We calculated the volume per atom, formation energy and density of 19 crystals that contain phosphorus. The method was PBEsol, and the program was VASP 6.6.1. The column for mean atomic mass needs no calculation. The formula of each crystal determines it.

```
crystal        structure  volume per atom (Å³)  mean atomic mass (u)  formation energy (eV/atom)  density (g/cm³)
B6As2PN3              Cm                  9.13                 23.97                       -0.19              4.4
AlInPO5               P1                 11.49                 31.60                       -2.30              4.6
GaNi6SnP             P-6                 12.10                 63.51                       -0.40              8.7
Ga3BP3N               Cm                 15.65                 40.86                       -0.22              4.3
Al3Ga3As2PN3        P31m                 16.12                 42.75                       -0.31              4.4
Al2GaP2N            Imm2                 16.71                 33.27                       -0.50              3.3
SrPd2AsP            I4mm                 18.27                 81.27                       -0.84              7.4
Ga4As2PN            Aem2                 18.58                 59.21                       -0.31              5.3
Zn2Cu2SiSn3P8         C2                 20.58                 55.62                       -0.11              4.5
SiGe2P4           P2_1/m                 22.42                 42.46                        0.19              3.1
Ba2Cu2AsP          P-6m2                 23.35                 84.61                       -0.78              6.0
Al3SbAsP            Imm2                 24.01                 51.43                       -0.33              3.6
MgCuPI              Pmm2                 25.08                 61.43                       -0.28              4.1
AlGa4Sb3P2           R3m                 25.25                 73.31                       -0.15              4.8
GaIn5As2P4            P1                 25.29                 76.46                       -0.22              5.0
GeP2Te4            I-4m2                 25.41                 92.14                        0.16              6.0
Hg3AsP             P-6m2                 25.61                141.53                        0.24              9.2
MgSnAsP              R3m                 26.21                 62.23                       -0.17              3.9
K4PCl               R-3m                 37.34                 37.14                       -0.75              1.7
```

There is a tendency for density and mean atomic mass to move in the same direction. Crystals with a higher density mostly show a higher mean atomic mass. Compare AlInPO5 with Al3SbAsP. The density is 4.6 g/cm³ for AlInPO5 and 3.6 g/cm³ for Al3SbAsP. The mean atomic mass, however, is 31.60 u for AlInPO5 and 51.43 u for Al3SbAsP, so that of AlInPO5 is lower. Al3SbAsP is less dense than AlInPO5, although its atoms are heavier. The reason is the space each atom occupies. The volume per atom is 24.01 Å³ for Al3SbAsP and 11.49 Å³ for AlInPO5. Since density is mean atomic mass over volume per atom, the larger volume of Al3SbAsP outweighs its heavier atoms. Of all crystals listed, Hg3AsP has the highest density (9.2 g/cm³). K4PCl has the lowest density (1.7 g/cm³).